**Calculated band gap and volume per atom for crystals that contain selenium**

The table lists band gap and volume per atom for 9 crystals that contain selenium, calculated with WC in GPAW.

| crystal | band gap (eV) | volume per atom (Å³) |
|---|---|---|
| Ba3SeS2 (P-3m1) | 1.848 | 33.09 |
| BaSe (CsCl type) | 1.041 | 30.36 |
| KNaSe (Pnma) | 2.075 | 27.59 |
| SrSe (CsCl type) | 1.245 | 26.57 |
| CdAgAuSiSe4 (I-4) | 0.000 | 25.00 |
| GaAuSe2 (I-42d) | 0.000 | 24.48 |
| AgAu2PSe4 (I-42m) | 0.000 | 24.30 |
| YSe (rock salt) | 0.000 | 23.05 |
| NaSeCN (R3m) | 3.169 | 21.74 |

Knowing the band gap of a crystal here says little about its volume per atom. The volume per atom ranges from 21.74 Å³ for NaSeCN to 33.09 Å³ for Ba3SeS2.

Measured band gaps are usually larger than those calculated with WC.